Calculated density, maximum zone-centre phonon frequency without LO shift and volume per atom for crystals of space group Pm

For 7 crystals of space group Pm, the table reports the density, maximum zone-centre phonon frequency without LO shift and volume per atom, computed at the MACE-MPA-0 level in MACE. Mean atomic masses are included for reference. They follow from the formula of each crystal.

```json
[
  {"crystal": "BaSrGa2As2", "density (g/cm³)": 5.166, "max. phonon at Γ, no LO shift (cm⁻¹)": 178, "volume per atom (Å³)": 27.55, "mean atomic mass (u)": 85.7},
  {"crystal": "V3Mn3Si2", "density (g/cm³)": 6.523, "max. phonon at Γ, no LO shift (cm⁻¹)": 340, "volume per atom (Å³)": 11.89, "mean atomic mass (u)": 46.7},
  {"crystal": "Al3Ga2InAs6", "density (g/cm³)": 4.445, "max. phonon at Γ, no LO shift (cm⁻¹)": 340, "volume per atom (Å³)": 24.43, "mean atomic mass (u)": 65.4},
  {"crystal": "Ni2PtRuSi4", "density (g/cm³)": 8.123, "max. phonon at Γ, no LO shift (cm⁻¹)": 372, "volume per atom (Å³)": 13.44, "mean atomic mass (u)": 65.7},
  {"crystal": "CrFeB7C", "density (g/cm³)": 4.553, "max. phonon at Γ, no LO shift (cm⁻¹)": 779, "volume per atom (Å³)": 7.13, "mean atomic mass (u)": 19.6},
  {"crystal": "TiV2WO8", "density (g/cm³)": 5.721, "max. phonon at Γ, no LO shift (cm⁻¹)": 720, "volume per atom (Å³)": 11.16, "mean atomic mass (u)": 38.5},
  {"crystal": "Mg2ZnCdTe4", "density (g/cm³)": 4.499, "max. phonon at Γ, no LO shift (cm⁻¹)": 241, "volume per atom (Å³)": 33.99, "mean atomic mass (u)": 92.1}
]
```

The volume per atom and the maximum zone-centre phonon frequency without LO shift broadly move in opposite directions: where the volume per atom is larger, the maximum zone-centre phonon frequency without LO shift is usually lower. The tendency does not hold for Ni2PtRuSi4 and V3Mn3Si2. Although the volume per atom of Ni2PtRuSi4 is larger (13.44 Å³ compared with 11.89 Å³), its maximum zone-centre phonon frequency without LO shift, 372 cm⁻¹, is higher than that of V3Mn3Si2, 340 cm⁻¹. CrFeB7C shows the highest maximum zone-centre phonon frequency without LO shift in the set, 779 cm⁻¹, while BaSrGa2As2 shows the lowest, 178 cm⁻¹.

Whether all of these crystals can be made is beyond what such calculations show, and some of them exist only on paper.